Results for films that contain arsenic: ionisation energy and band gap

The ionisation energy and band gap of 11 films that contain arsenic follow, all computed in VASP 6.6.1 with HSEsol. The geometries are those relaxed beforehand with PBE.

| crystal | crystal structure | film | ionisation energy (eV) | band gap (eV) |
|---|---|---|---|---|
| Al2AsP(11-20) | R3m | 4.0 Å | 6.4 | 2.81 |
| Ga4SbAsP2(11-20) | – | 8 Å, As at the surface | 5.6 | 1.81 |
| AlAs(110) | zinc blende | 4.1 Å | 6.2 | 2.63 |
| In2SbAs(100) | Pmn2_1 | 4.5 Å | 5.4 | 1.84 |
| In3SbAsP(11-20) | P3m1 | 4.4 Å | 5.6 | 2.03 |
| Al3As2P(11-20) | P3m1 | 10.0 Å | 6.0 | 1.48 |
| Al5SbAs3P(010) | Imm2 | 4.1 Å | 5.6 | 2.08 |
| GaInAs2(11-20) | R3m | 4.2 Å | 5.7 | 2.19 |
| GaInSbAs(11-20) | R3m | 8.8 Å | 5.2 | 1.34 |
| Ga4InAs5(100) | Imm2 | 8.3 Å | 5.4 | 1.67 |
| InAs(110) | zinc blende | 4.4 Å | 5.6 | 2.16 |

A larger band gap mostly goes with a higher ionisation energy. Exceptions exist, among them In3SbAsP(11-20) and Al3As2P(11-20). The band gap of In3SbAsP(11-20) is larger (2.03 eV versus 1.48 eV), while its ionisation energy is lower (5.6 eV versus 6.0 eV).